# Calculated values of elastic constant C11 and maximum zone-centre phonon frequency without LO shift for crystals of four elements

Calculations with r2SCAN+D3(BJ) in GPAW were made for 8 crystals of four elements, and the elastic constant C11 and maximum zone-centre phonon frequency without LO shift obtained from them are listed below.

| crystal | C11 (GPa) | max. phonon at Γ, no LO shift (cm⁻¹) |
|---|---|---|
| Ca2H2BrCl (P4mm) | 100 | 1054.7 |
| Al3BAs2P2 (P3m1) | 164 | 683.3 |
| AlGaInP3 (P3m1) | 152 | 447.8 |
| Mg3HgSe2S2 (P3m1) | 81 | 375.2 |
| Zn3HgSe2S2 (P3m1) | 102 | 334.3 |
| AlGaInSb3 (P3m1) | 93 | 324.4 |
| ZnHg2Te2S (P3m1) | 60 | 260.1 |
| Na2Ag2TeSe (P4mm) | 73 | 177.9 |

Of all the crystals listed, Al3BAs2P2 had the highest elastic constant C11 and ZnHg2Te2S the lowest. In most cases, a crystal with a higher maximum zone-centre phonon frequency without LO shift than another also had a higher elastic constant C11. This did not hold for Ca2H2BrCl and AlGaInP3. The maximum zone-centre phonon frequency without LO shift of Ca2H2BrCl was higher (1054.7 cm⁻¹ against 447.8 cm⁻¹), while its elastic constant C11 was lower (100 GPa against 152 GPa). Calculations of this kind did not show whether all of these crystals could be made, and some of them existed only on paper.